For 15 crystals that contain strontium, the density of states near the Fermi level, formation energy and mean nearest-neighbour distance were calculated with PBEsol, using VASP, and are given below.

\begin{tabular}{lrrr}
\hline
crystal & DOS within 0.2 eV of the Fermi level (states/eV per atom) & formation energy (eV/atom) & mean nearest-neighbour distance (Å) \\
\hline
SrSiSb2 (P3m1) & 0.9 & 0.053 & 2.7381 \\
SrCa (Pmma) & 1.2 & 0.015 & 3.9746 \\
SrLi2 (cubic Laves) & 1.0 & 0.005 & 3.3981 \\
SrZn2 (cubic Laves) & 0.7 & -0.152 & 3.0032 \\
Sr2Zn4InTl (R-3m) & 0.3 & -0.163 & 3.0377 \\
SrZrB4C4 (P4/m) & 0.1 & -0.297 & 1.7509 \\
SrSn2 (P6/mmm) & 0.5 & -0.471 & 3.1342 \\
SrMn2P2 (P-3m1) & 0.7 & -0.660 & 2.3839 \\
SrPd2AsP (I4mm) & 0.4 & -0.838 & 2.5843 \\
SrHfRu2O6 (Fm-3m) & 0.7 & -1.455 & 2.0933 \\
SrGe2PbO6 (P4/mmm) & 0.0 & -1.903 & 2.0692 \\
SrFeO3 (cubic perovskite) & 0.2 & -2.113 & 2.0548 \\
Sr2CaRuO6 (I4/m) & 0.4 & -2.287 & 2.0723 \\
SrCaMn2O5 (Pmmm) & 0.1 & -2.315 & 2.0327 \\
Sr2CrSnO6 (Fm-3m) & 0.4 & -2.374 & 2.0894 \\
\hline
\end{tabular}

Of the crystals in the table, SrCa had the largest mean nearest-neighbour distance, at 3.9746 Å, and SrZrB4C4 the smallest, at 1.7509 Å. Crystals with a higher density of states near the Fermi level mostly had a larger mean nearest-neighbour distance as well. SrHfRu2O6 and Sr2Zn4InTl went against this. With a density of states near the Fermi level of 0.7 states/eV per atom, SrHfRu2O6 exceeded Sr2Zn4InTl, at 0.3 states/eV per atom, yet the mean nearest-neighbour distance of SrHfRu2O6 was 2.0933 Å and thus smaller than the 3.0377 Å of Sr2Zn4InTl. Calculations of this kind did not show whether all of these crystals can be made, and some of them exist only on paper.